### Calculated volume per atom, Fermi velocity and density of elemental crystals

This entry collects volume per atom, Fermi velocity and density for 13 elemental crystals. The values come from optB86b-vdW calculations carried out in VASP 6.6.1.

| crystal | structure | volume per atom (Å³) | mean Fermi velocity (×10⁵ m/s) | density (g/cm³) |
|---|---|---|---|---|
| Ni | bcc | 10.70 | 2.708 | 9.110 |
| Co | bcc | 10.73 | 3.097 | 9.124 |
| Fe | bcc | 11.02 | 4.074 | 8.414 |
| Ru | bcc | 13.99 | 3.668 | 11.993 |
| Pd | hcp | 14.95 | 2.452 | 11.818 |
| Pd | bcc | 15.02 | 4.749 | 11.768 |
| Ag | hcp | 17.17 | 13.260 | 10.435 |
| Ag | bcc | 17.24 | 13.795 | 10.392 |
| Ta | bcc | 17.93 | 6.021 | 16.754 |
| Nb | fcc | 18.61 | 4.845 | 8.291 |
| Se | Pbam | 24.16 | 9.661 | 5.428 |
| In | I4/mmm | 26.55 | 14.683 | 7.182 |
| Sn | Pm-3m | 28.72 | 13.087 | 6.863 |

Of the crystals listed, In has the highest Fermi velocity (14.683 ×10⁵ m/s) and Pd (hcp) the lowest (2.452 ×10⁵ m/s). On the whole, the Fermi velocity tends to be higher where the volume per atom is larger. The tendency does not hold for Nb and Ag (hcp). Although Nb has a larger volume per atom (18.61 Å³, against 17.17 Å³ for Ag (hcp)), its Fermi velocity of 4.845 ×10⁵ m/s is lower than the 13.260 ×10⁵ m/s of Ag (hcp).